### Computed mean nearest-neighbour distance and shear modulus of crystals of space group P4/nmm

The table below lists mean nearest-neighbour distance and shear modulus for 8 crystals of space group P4/nmm, all calculated with PBE in VASP 6.6.1.

| crystal | mean nearest-neighbour distance (Å) | shear modulus (GPa) |
|---|---|---|
| CsLiBrCl | 2.72 | 6 |
| KMgSb | 3.18 | 14 |
| BaZnNF | 2.39 | 24 |
| ZrGeTe | 2.88 | 32 |
| ZrSiTe | 2.79 | 34 |
| LaZnPO | 2.44 | 40 |
| CoAg | 2.57 | 44 |
| ZrSnTe | 3.02 | 53 |

For shear modulus, the range runs from 6 GPa for CsLiBrCl up to 53 GPa for ZrSnTe. We could not find any clear link between mean nearest-neighbour distance and shear modulus in these results.

If we split the table, the 3 crystals that contain zirconium come to 40 GPa on average for shear modulus, and the remaining ones to 26 GPa. Moving down the group along ZrSiTe 34 GPa, ZrGeTe 32 GPa, ZrSnTe 53 GPa gives no steady trend in the shear modulus.